Young's modulus, band gap, static permittivity and refractive index of crystals of space group I4_1/amd

The table lists the Young's modulus, band gap, static permittivity and refractive index of 6 crystals of space group I4_1/amd. We calculate all values with r2SCAN in the unnamed code.

\begin{tabular}{lrrrr}
\hline
crystal & Young's modulus (GPa) & band gap (eV) & static relative permittivity & long-wavelength refractive index \\
\hline
SnO2 & 149.76 & 2.3 & 9 & 1.94 \\
ThSiO4 & 162.82 & 5.6 & 13 & 1.87 \\
HfO2 & 136.17 & 5.0 & 13 & 1.97 \\
ThGeO4 & 151.69 & 4.7 & 14 & 1.93 \\
TaBO4 & 432.12 & 4.0 & 14 & 2.19 \\
TiO2 & 168.40 & 2.5 & 47 & 2.45 \\
\hline
\end{tabular}

At 432.12 GPa, the Young's modulus of TaBO4 is the highest Young's modulus in the table. The lowest Young's modulus belongs to HfO2, with 136.17 GPa. Most crystals follow one pattern here: the higher the Young's modulus, the higher the static permittivity. SnO2 does not follow this trend. Its Young's modulus is higher than that of HfO2 (149.76 GPa against 136.17 GPa), but its static permittivity is lower (9 against 13).